### Computed band gaps for crystals of space group R3c that contain oxygen

Listed here are band gaps for 11 crystals of space group R3c that contain oxygen. The values were obtained from calculations with HSE06 in the unnamed code. All structures had previously been relaxed using PBE. Unlike the other columns, the mean atomic mass follows from the formula alone.

\begin{tabular}{lrr}
\hline
crystal & mean atomic mass (u) & band gap (eV) \\
\hline
BiFeO3 & 63 & 3.331 \\
GaInO3 & 47 & 3.077 \\
ScGaO3 & 33 & 5.296 \\
MnCoO3 & 32 & 0.000 \\
ScBiO3 & 60 & 4.208 \\
TiInO3 & 42 & 0.000 \\
FeCoO3 & 33 & 2.797 \\
AlBiO3 & 57 & 3.993 \\
TiRuO3 & 39 & 1.297 \\
AlInO3 & 38 & 3.868 \\
YGaO3 & 41 & 5.078 \\
\hline
\end{tabular}

No clear relation between the mean atomic mass and the band gap is seen in this table.